Lattice parameter a and Young's modulus of crystals of the Cu3Au type

This table holds lattice parameter a and Young's modulus for 16 crystals of the Cu3Au type, all calculated in MACE at the MACE-MPA-0 level.

| crystal | a (Å) | Young's modulus (GPa) |
|---|---|---|
| FeCo3 | 3.5629 | 128 |
| NiCu3 | 3.6054 | 144 |
| Ni3Pt | 3.6555 | 243 |
| FeCu3 | 3.6561 | 131 |
| RhRu3 | 3.8300 | 508 |
| NiMo3 | 3.8653 | 166 |
| Ru3W | 3.8782 | 456 |
| VPd3 | 3.9114 | 237 |
| ZnPt3 | 3.9270 | 177 |
| YAl3 | 4.2664 | 142 |
| Mg3Al | 4.3778 | 57 |
| ScZr3 | 4.5237 | 83 |
| YZr3 | 4.6447 | 84 |
| CaPb3 | 4.9509 | 39 |
| NaBi3 | 4.9629 | 35 |
| SrPb3 | 5.0457 | 42 |

In most pairs of crystals, the one with the larger lattice parameter a has the lower Young's modulus. Compare Ru3W and FeCo3: lattice parameter a is 3.8782 Å and 3.5629 Å, Young's modulus is 456 GPa and 128 GPa. So Ru3W has the larger lattice parameter a but the higher Young's modulus. NiMo3 (3.8653 Å) and Ru3W (3.8782 Å) are close in lattice parameter a, yet their Young's modulus is 166 GPa and 456 GPa.